**Calculated distance to the site's neighbours and change in volume per atom of point defects in crystals that contain fluorine**

The table below lists the distance to the site's neighbours and change in volume per atom of 16 point defects in crystals that contain fluorine, as calculated with SevenNet-l3i5 in SevenNet.

\begin{tabular}{lrrrr}
\hline
crystal & crystal structure & defect & mean distance to neighbours (Å) & change in volume (\%) \\
\hline
AlF3 & R-3c & Cl-doped, cell of 32 atoms & 2.1644 & 1.848 \\
BeF2 & P6\_222 & B-doped, cell of 27 atoms & 1.4019 & -3.015 \\
SrF2 & fluorite & Ag-doped, cell of 24 atoms & 2.4741 & -0.798 \\
Cu2NF & P-4m2 & 12.5\% O & 1.9798 & -1.379 \\
NiF2 & P4\_2/mnm & Cr-doped, cell of 24 atoms & 1.9712 & 0.153 \\
MnF2 & P4\_2/mnm & Fe-doped, cell of 24 atoms & 2.1071 & -1.113 \\
La2Y2N3F3 & Pm & 25\% Sr & 2.6487 & 0.188 \\
AlTlF4 & I4/mcm & Zn-doped, cell of 24 atoms & 2.0207 & 3.481 \\
Ag2F & CdI2 type & 5.56\% Na & 2.2029 & 0.225 \\
CaF2 & I4/mmm & 25\% O, −2\% biaxial strain in the (001) plane & 2.4139 & 3.303 \\
KNb4O5F & P4/mmm & 10\% B & 2.1515 & 1.204 \\
Ti2BrNF2 & Pmmm & 16.7\% Te & 2.7528 & 0.592 \\
NaF & rock salt & Cl-doped, cell of 32 atoms & 2.5787 & 5.589 \\
LaH2F & P6/mmm & 6.25\% O & 2.3693 & 2.174 \\
CsKAs2F12 & P-1 & 16.7\% Si & 1.7241 & 1.273 \\
RbLuF4 & R-3m & Ba-doped, cell of 24 atoms & 2.6672 & 0.024 \\
\hline
\end{tabular}

No crystal in the table exceeds Cl-doped NaF in change in volume per atom, which reaches 5.589 % there, and none falls below B-doped BeF2, at −3.015 %. Ordering the crystals by change in volume per atom does not bring any evident order to their distance to the site's neighbours.